**Calculated values: net spin moment per atom, density and volume per atom of crystals of space group P4/mmm**

The following table gives calculated net spin moment per atom, density and volume per atom for 7 crystals of space group P4/mmm. The calculations used PW91 as implemented in SIESTA. Mean atomic masses in the table follow from the formulas and are not outputs of the calculations.

| crystal | net moment per atom (μB) | density (g/cm³) | volume per atom (Å³) | mean atomic mass (u) |
|---|---|---|---|---|
| MnFeRh2 | 0.0 | 9.522 | 13.8 | 79.2 |
| Sr2NbRuO6 | 0.1 | 5.944 | 13.0 | 46.5 |
| CoCu9Pt2 | 0.1 | 11.313 | 12.5 | 85.1 |
| Al5CoW2 | 0.2 | 7.909 | 14.7 | 70.2 |
| Sr2MnFeO6 | 0.7 | 5.523 | 11.5 | 38.2 |
| FeCu | 1.4 | 8.281 | 12.0 | 59.7 |
| FeNi | 1.7 | 8.411 | 11.3 | 57.3 |

Among the crystals listed, FeNi has the largest net spin moment per atom, at 1.7 μB, and MnFeRh2 the smallest net spin moment per atom, at 0.0 μB. Crystals with a larger volume per atom generally have a smaller net spin moment per atom. Al5CoW2 has a larger volume per atom than Sr2NbRuO6 (14.7 Å³ against 13.0 Å³), yet its net spin moment per atom is larger, at 0.2 μB against 0.1 μB. Of the entries, 4 contain iron. Their net spin moment per atom averages 0.9 μB, against 0.1 μB for the others.